### Minimum direct gaps of crystals of space group R3

Take 10 crystals of space group R3. Their minimum direct gaps, as listed below, were obtained from HSE06@PBE calculations in GPAW 26.7.0. Before these calculations, the crystal structures had been relaxed. The method for that was r2SCAN. The mean atomic mass needs no calculation of this kind. You can read it off the formula.

\begin{tabular}{lrr}
\hline
crystal & minimum direct gap (eV) & mean atomic mass (u) \\
\hline
In5BN6 & 1.07 & 56 \\
Hf3Si3N8 & 4.05 & 52 \\
MgCdWGeO6 & 2.97 & 49 \\
CsKHfH6O6 & 6.72 & 30 \\
Ga2InN3 & 1.92 & 49 \\
AlGa3O6 & 5.35 & 33 \\
Mg3Al2S6 & 4.09 & 29 \\
MgCdSn2O6 & 3.47 & 47 \\
Cd3Se2S & 1.51 & 88 \\
LuAlGa2S6 & 2.02 & 53 \\
\hline
\end{tabular}

Now compare the minimum direct gap with the mean atomic mass. Crystals whose minimum direct gap is larger mostly have a lower mean atomic mass. This is a tendency, not a strict rule. Compare Hf3Si3N8 with MgCdWGeO6. The minimum direct gap is 4.05 eV for Hf3Si3N8 and 2.97 eV for MgCdWGeO6. The mean atomic mass is 52 u for Hf3Si3N8 and 49 u for MgCdWGeO6. So here the trend breaks, since the mean atomic mass of Hf3Si3N8 is higher. In the table, CsKHfH6O6 has the largest minimum direct gap. That value is 6.72 eV. At the other end sits In5BN6, with 1.07 eV. Look at the 4 crystals that contain oxygen. On average their minimum direct gap is 4.63 eV. For the rest it is 2.44 eV.